Calculated band gaps for crystals of space group Pm that contain oxygen

Listed are 18 crystals of space group Pm that contain oxygen with their band gaps, as calculated with PBEsol in GPAW 26.7.0. The underlying structures come from a prior relaxation with r2SCAN. The mean atomic mass is derived from the formula rather than computed. Measured band gaps are usually larger than those from PBEsol.

\begin{tabular}{lrr}
\hline
crystal & band gap (eV) & mean atomic mass (u) \\
\hline
TiTaNbVO8 & 0.000 & 41.72 \\
Mg3Zn2CdO6 & 1.173 & 34.34 \\
ZnGa2In2CuO8 & 0.000 & 44.71 \\
TaNb2AsO10 & 0.160 & 42.98 \\
TiTaNb2O8 & 0.000 & 45.22 \\
Nb2SnPb3O9 & 1.848 & 71.34 \\
TiWO5 & 1.175 & 44.53 \\
ZrSi2GeO8 & 1.226 & 29.00 \\
HfWO5 & 0.347 & 63.19 \\
HfSi2GeO8 & 1.700 & 36.27 \\
NbSi2GeO8 & 0.000 & 29.14 \\
TiSi2GeO8 & 1.184 & 25.39 \\
TiTaV2O8 & 0.000 & 38.22 \\
Ta3VO10 & 1.331 & 53.84 \\
Si2GeSnO8 & 2.146 & 31.29 \\
TaNbO5 & 1.676 & 50.55 \\
Ti2SnPb3O9 & 2.101 & 65.34 \\
Zr3TiSe2O6 & 1.009 & 47.96 \\
\hline
\end{tabular}

In this set, the mean atomic mass does not follow the band gap in any clear way. Similar band gap does not mean similar mean atomic mass: TiWO5 and TiSi2GeO8 have 1.175 eV and 1.184 eV, but 44.53 u and 25.39 u. Separating the 3 crystals that contain tin gives a mean band gap of 2.032 eV for them and 0.732 eV for the rest. Down the group, the band gap grows steadily: TiSi2GeO8 1.184 eV, ZrSi2GeO8 1.226 eV, HfSi2GeO8 1.700 eV.